# Exercise: comparing minimum optical phonon frequency, lattice parameter a and heat capacity at 300 K across crystals with the fluorite structure that contain hydrogen

The table below lists the minimum optical phonon frequency, lattice parameter a and heat capacity at 300 K of 6 crystals with the fluorite structure that contain hydrogen, all calculated with PBEsol in Quantum ESPRESSO.

```
crystal,min. optical phonon at Γ (cm⁻¹),a (Å),isobaric heat capacity at 300 K (J/(K·mol of atoms))
VH2,1208.0,4.164,9
NbH2,1117.0,4.515,10
ScH2,1026.2,4.725,10
LaH2,837.5,5.591,13
SrH2,626.9,5.794,14
BaH2,545.0,6.252,16
```

Of all the crystals listed, BaH2 has the highest heat capacity at 300 K, 16 J/(K·mol of atoms), while VH2 has the lowest, 9 J/(K·mol of atoms). Comparing the columns, crystals with a higher minimum optical phonon frequency mostly have a lower heat capacity at 300 K.